We calculated the distance to the site's neighbours and change in volume per atom of 16 point defects in crystals that contain scandium with PET-OMat-S in UPET, and the results are listed below.

```
crystal,crystal structure,defect,mean distance to neighbours (Å),change in volume (%)
Mg2Sc,I4_1/amd,6.25% In,3.3209,-0.3
ScAl3,Cu3Au type,6.25% Ti,2.8615,-0.6
Sc2Se3,R-3,"Sn-doped, cell of 40 atoms",2.8253,0.8
Sc5Si3,P6_3/mcm,5% Ti,2.7798,-1.2
Sc4Ir7Si6,Im-3m,"Sb-doped, cell of 34 atoms",2.6631,1.7
YSc2In2N5,Cm,"Se-doped, cell of 30 atoms",2.6038,5.3
Sc2AlIn3N6,Pm,"Ga-doped, cell of 24 atoms",2.3323,-0.4
YSc7N8,C2/m,6.25% O,2.3323,-0.2
Sc4C3,I-43d,"In-doped, cell of 28 atoms",2.3009,0.4
ScN,rock salt,"O-doped, cell of 32 atoms",2.2937,-0.2
ScAlO3,Pnma,"Hf-doped, cell of 40 atoms",2.2482,-0.1
ScInN2,R-3m,"14.3% Zr, +1.2% biaxial strain in the (0001) plane",2.2463,0.7
Sc5InN6,P-3m1,"Mn-doped, cell of 36 atoms",2.1755,-1.6
Sc3InN4,I4/mmm,"Ti-doped, cell of 32 atoms",2.1665,-1.3
NaScO2,R-3m,"25% Hf, +4.5% biaxial strain in the (0001) plane",2.1441,0.6
ScBiO3,R3c,"Mn-doped, cell of 30 atoms",2.0944,-1.1
```

Looking down the distance to the site's neighbours column, the largest value belongs to Mg2Sc with 6.25% In (3.3209 Å) and the smallest to Mn-doped ScBiO3 (2.0944 Å). For these crystals, the change in volume per atom and the distance to the site's neighbours appear to vary independently of each other. Taking the 3 crystals that contain oxygen on their own, their distance to the site's neighbours averages 2.1622 Å. For the remaining crystals the mean is 2.5309 Å.